## Calculated density of states near the Fermi level and mean nearest-neighbour distance of films with (100) faces

For 18 films with (100) faces, the density of states near the Fermi level and mean nearest-neighbour distance given below were calculated with PBEsol using VASP 6.6.1.

| crystal | crystal structure | film | DOS within 0.2 eV of the Fermi level (states/eV per atom) | mean nearest-neighbour distance (Å) |
|---|---|---|---|---|
| Fe2Ni3(100) | C2/m | 10.7 Å | 1.01 | 2.407 |
| Hf4N3(100) | I4/mmm | 6.7 Å | 0.53 | 2.184 |
| CrWP4(100) | – | 7 Å, W at the surface | 0.55 | 2.346 |
| CoCuAg2(100) | Ama2 | 6.5 Å | 1.07 | 2.517 |
| Ag2Pd(100) | C2/m | 12.7 Å | 0.34 | 2.754 |
| PdIrGe(100) | P4/nmm | 7.7 Å | 0.71 | 2.468 |
| Si4SnC(100) | Imm2 | 5.4 Å | 0.38 | 2.138 |
| MgCuSe2(100) | Pmn2_1 | 4.0 Å | 0.64 | 2.342 |
| FeNi3(100) | Pmmn | 6.0 Å | 1.18 | 2.425 |
| NiSi(100) | Pmmn | 10.4 Å | 0.36 | 2.303 |
| VNi2(100) | Immm | 6.2 Å | 1.17 | 2.388 |
| CaN2(100) | I4/mmm | 10.6 Å | 0.45 | 1.613 |
| CaAg(100) | Cmcm | 4.0 Å | 0.45 | 2.892 |
| HfWO4(100) | Cmmm | 10.1 Å | 0.44 | 1.961 |
| GaIn2Sb2N(100) | I-4m2 | 6.1 Å | 0.21 | 2.412 |
| RhRu5(100) | C2/m | 19.6 Å | 1.16 | 2.612 |
| TiW3(100) | C2/m | 13.4 Å | 0.87 | 2.675 |
| Co2Ru(100) | – | 9 Å, Co at the surface | 1.27 | 2.408 |

No consistent connection between density of states near the Fermi level and mean nearest-neighbour distance appears in the table. CaAg(100) has the largest mean nearest-neighbour distance in the table, at 2.892 Å, and CaN2(100) the smallest, at 1.613 Å.